The table lists the density of states near the Fermi level and work function of 13 films with (001) faces, calculated with vdW-DF-cx in SIESTA 5.4.2. A prior relaxation with PBE provided the crystal structures for these calculations.

```
crystal	crystal structure	film	DOS within 0.2 eV of the Fermi level (states/eV per atom)	work function (eV)
Zr2HfCN2(001)	Immm	19.6 Å	0.28	2.14
Fe3Ni2(001)	Immm	6.7 Å	1.03	3.99
TiAl2(001)	I4_1/amd	18.2 Å	0.46	4.03
FeCo4(001)	Immm	12.6 Å	1.08	4.11
ZrTa2C3(001)	Immm	14.5 Å	0.30	4.15
Ga2Co(001)	P4/mmm	5.7 Å	0.78	4.25
Co3Cu2(001)	Immm	12.6 Å	1.03	4.30
Ni3Pt2(001)	C2/m	12.6 Å	1.61	4.48
IrTe2(001)	Pa-3	6.5 Å	0.98	4.65
NiSi(001)	P2_13	4.5 Å	0.40	4.75
Co2PtSi6(001)	Immm	17.3 Å	0.38	4.80
IrRu2(001)	C2/m	18.7 Å	1.02	4.97
CoNiPt(001)	P2/m	19.2 Å	1.25	4.97
```

In this table, density of states near the Fermi level and work function show no clear relation.